**Table of Drude plasma energy, basal-plane product of resistivity and mean free path, volume per atom and formation energy for crystals of space group P6/mmm**

The table lists the Drude plasma energy, basal-plane product of resistivity and mean free path, volume per atom and formation energy of 11 crystals of space group P6/mmm. All values were calculated with r2SCAN in the unnamed plane-wave code.

```
crystal   Drude plasma energy (eV)  basal-plane product of resistivity and mean free path (×10⁻¹⁶ Ω m²)  volume per atom (Å³)  formation energy (eV/atom)
VB2                          6.151                                                                7.945                  7.75                     -0.7752
AlB2                         9.157                                                               11.278                  8.45                     -0.0460
MgB2                         7.088                                                                8.629                  9.55                     -0.1812
YB2                          5.211                                                               11.188                 12.14                     -0.6422
TaCu2                        4.852                                                               30.464                 13.51                      0.0329
Ni3Sn2Sb                     5.227                                                               11.402                 17.13                     -0.1332
CaPd5                        5.042                                                               11.879                 17.90                     -0.3810
SrGa2Ag3                     5.311                                                               16.406                 20.85                     -0.2350
SrSi2                        5.952                                                                8.086                 22.71                     -0.3590
LaGa2                        3.847                                                               16.712                 23.92                     -0.8228
SrGe2                        5.282                                                               11.972                 25.65                     -0.4807
```

At one end of the basal-plane product of resistivity and mean free path column stands TaCu2 with 30.464 ×10⁻¹⁶ Ω m². At the other end stands VB2 with 7.945 ×10⁻¹⁶ Ω m². In most pairs of crystals, the one with the higher Drude plasma energy has the smaller basal-plane product of resistivity and mean free path. Not every crystal fits. AlB2 has the higher Drude plasma energy (9.157 eV, against 5.952 eV for SrSi2) but the larger basal-plane product of resistivity and mean free path (11.278 ×10⁻¹⁶ Ω m², against 8.086 ×10⁻¹⁶ Ω m²). SrGa2Ag3 and YB2 form a further exception. For SrGa2Ag3 the Drude plasma energy is 5.311 eV and for YB2 it is 5.211 eV, so SrGa2Ag3 has the higher Drude plasma energy. Even so, the basal-plane product of resistivity and mean free path of SrGa2Ag3, 16.406 ×10⁻¹⁶ Ω m², is larger than that of YB2, 11.188 ×10⁻¹⁶ Ω m². Crystals that contain boron, 4 in all, average 9.760 ×10⁻¹⁶ Ω m² in basal-plane product of resistivity and mean free path, against 15.274 ×10⁻¹⁶ Ω m² for the rest.